**Maximum zone-centre phonon frequency without LO shift and transverse speed of sound of crystals of space group P4/mmm that contain fluorine**

Calculations with SevenNet-l3i5 in SevenNet were carried out for 15 crystals of space group P4/mmm that contain fluorine. The table lists the resulting maximum zone-centre phonon frequency without LO shift and transverse speed of sound.

| crystal | max. phonon at Γ, no LO shift (cm⁻¹) | transverse speed of sound (km/s) |
|---|---|---|
| Sr2AsF | 211.9 | 2.3 |
| Ag2ClF | 212.4 | 0.8 |
| NaCuF2 | 283.1 | 1.8 |
| CdPbF4 | 342.8 | 1.7 |
| RbKZn2F6 | 407.1 | 2.8 |
| RbKMg2F6 | 426.3 | 3.4 |
| NbTeF2 | 459.6 | 2.7 |
| NbSF2 | 465.9 | 3.4 |
| NbSeF2 | 474.5 | 3.1 |
| TaTeF2 | 475.7 | 2.4 |
| NbSe2F | 485.7 | 2.3 |
| Nb4TlO5F | 512.9 | 2.9 |
| RbNb4O5F | 560.0 | 3.5 |
| NaNb4O5F | 605.4 | 3.2 |
| Al2GaF9 | 690.2 | 4.6 |

The transverse speed of sound was highest for Al2GaF9 (4.6 km/s) and lowest for Ag2ClF (0.8 km/s). In most cases, the crystals with the higher transverse speed of sound also showed the higher maximum zone-centre phonon frequency without LO shift. RbKMg2F6 and NbSe2F went against this trend. RbKMg2F6 had the higher transverse speed of sound of the two (3.4 km/s against 2.3 km/s), yet its maximum zone-centre phonon frequency without LO shift was lower: 426.3 cm⁻¹ against 485.7 cm⁻¹. Comparing NbSF2 with Nb4TlO5F gave one more exception. For NbSF2, the transverse speed of sound was higher (3.4 km/s as opposed to 2.9 km/s), whereas the maximum zone-centre phonon frequency without LO shift was lower (465.9 cm⁻¹ as opposed to 512.9 cm⁻¹).